### Calculated density of states near the Fermi level and change in volume per atom for point defects in crystals that contain phosphorus

Listed here are 7 point defects in crystals that contain phosphorus together with their density of states near the Fermi level and change in volume per atom. The values were computed with PBE in the unnamed plane-wave code.

| crystal | crystal structure | defect | DOS within 0.4 eV of the Fermi level (states/eV per atom) | change in volume (%) |
|---|---|---|---|---|
| TiMnP2 | P-3m1 | 25% Se | 0.70 | 5.0 |
| GaInP2 | C2/m | Te-doped, cell of 36 atoms | 0.45 | 2.4 |
| Sr2Cu6P5 | I4/mmm | As-doped, cell of 26 atoms | 0.23 | 1.4 |
| GaInSbP | R3m | Cd-doped, cell of 28 atoms | 0.15 | 0.1 |
| NbCrP | Pnma | Mn-doped, cell of 24 atoms | 0.75 | -0.3 |
| In2SbP | R3m | 7.14% Cd | 0.14 | -0.6 |
| CoWP | Pnma | 25% V | 0.73 | -1.6 |

The density of states near the Fermi level does not follow the change in volume per atom in any evident way here. Of all entries, TiMnP2 with 25% Se has the largest change in volume per atom (5.0 %) and CoWP with 25% V the smallest (-1.6 %).